Calculated volume per atom and minimum optical phonon frequency for crystals of two elements

The volume per atom and minimum optical phonon frequency given below for 12 crystals of two elements come from calculations with SevenNet-0 in SevenNet 0.13.0. The mean atomic mass is not a result of the calculations but follows directly from the formula.

```
crystal    structure  volume per atom (Å³)  mean atomic mass (u)  min. optical phonon at Γ (cm⁻¹)
CrSi2         P6_422                  11.9                  36.1                            119.0
Co4B3           C2/c                   8.3                  38.3                            104.9
Si3Ge           P3m1                  21.3                  39.2                            114.8
AlCo            R-3m                  12.8                  43.0                            224.1
RuO2          rutile                  10.8                  44.4                            137.9
Si3Sn          P-4m2                  23.3                  50.7                            125.2
Co3As          Pm-3n                  11.5                  62.9                            -94.6
MgRu2    cubic Laves                  16.1                  75.5                             59.9
Pt3Si7         Im-3m                  15.8                  78.2                            -39.6
CaPd5         P6/mmm                  18.6                  95.4                            -35.4
Co2Pb3         P-4c2                  20.5                 147.9                            -60.0
Hf5Cd          P-62m                  22.1                 167.5                             41.3
```

The minimum optical phonon frequency is highest for AlCo (224.1 cm⁻¹) and lowest for Co3As (-94.6 cm⁻¹). The mean atomic mass tends to run against the minimum optical phonon frequency, being lower for most crystals whose minimum optical phonon frequency is higher. Hf5Cd and Co3As go against this tendency: with a minimum optical phonon frequency of 41.3 cm⁻¹, Hf5Cd exceeds Co3As (-94.6 cm⁻¹) in this respect, yet its mean atomic mass, 167.5 u, is higher than that of Co3As, 62.9 u. For reading the phonon table, a negative frequency is the usual way of writing an imaginary one, and it tells us that the structure is not stable in the form considered here.